A table of formation energies for crystals of four elements

We report the formation energies of 16 crystals of four elements, calculated at the rev-vdW-DF2 level with Quantum ESPRESSO 7.5. The mean atomic mass is not a calculated result but follows directly from the formula.

\begin{tabular}{lrr}
\hline
crystal & formation energy (eV/atom) & mean atomic mass (u) \\
\hline
AlBPN (Pmm2) & 0.1596 & 20.7 \\
Si6Ge2SnC5 (R3m) & 0.2344 & 35.2 \\
CaZnGeAs2 (P-6m2) & -0.4242 & 65.6 \\
MoSnSe2S2 (Cm) & -0.3754 & 72.8 \\
Sc2GeTe2Se2 (R3m) & -1.0935 & 82.2 \\
TiPtSe3S (C2/m) & -0.7729 & 85.3 \\
Ge2Pb2Se7S (Cm) & -0.1873 & 95.4 \\
Zr3MoTe4Se4 (P3m1) & -0.8304 & 99.7 \\
GePbI2Cl2 (R-3m) & -0.8739 & 100.8 \\
SbAs3Te4Se2 (Pm) & -0.0860 & 101.5 \\
Cd4Te2SeS (Pm) & -0.4040 & 102.0 \\
HfPt2SnSe8 (P2/m) & -0.5698 & 109.9 \\
Hf4Ge3Pb4C5 (P3m1) & 0.6248 & 113.8 \\
WMoTe2Se2 (Cm) & -0.3600 & 115.5 \\
TaPt2Te3Se3 (P3m1) & -0.3531 & 132.3 \\
Bi3SbTe4S2 (Cm) & -0.2673 & 132.3 \\
\hline
\end{tabular}

The formation energy is highest for Hf4Ge3Pb4C5 (0.6248 eV/atom) and lowest for Sc2GeTe2Se2 (-1.0935 eV/atom). Across these crystals, the formation energy gives little guide to the mean atomic mass. The 10 crystals that contain selenium have a mean formation energy of -0.5032 eV/atom, compared with -0.0911 eV/atom for the rest.